Listed below are the effective electron mass and band gap of 6 crystals that contain sulfur, as calculated with GLLB-SC in GPAW 26.7.0. The geometries used here had been obtained beforehand by relaxation with PBE+D3(BJ).

```
crystal,electron mass (mₑ),band gap (eV)
SnS2 (CdI2 type),0.42,2.297
As2S3 (Pnma),0.38,1.966
SbAsS3 (Pmn2_1),0.55,1.692
Hf3SeS5 (P31m),0.61,1.613
Pt2SnS6 (P-31m),0.77,1.380
W2Mo2TeSe6S (P3m1),0.68,0.453
```

- Values of the effective electron mass range from 0.38 mₑ for As2S3 to 0.77 mₑ for Pt2SnS6.
- An inverse relation between effective electron mass and band gap is seen: the crystals with a larger effective electron mass mostly show a smaller band gap.
- An exception to this tendency is provided by SnS2 and As2S3: SnS2 has the larger effective electron mass of the two (0.42 mₑ against 0.38 mₑ), yet its band gap (2.297 eV) is larger than that of As2S3 (1.966 eV).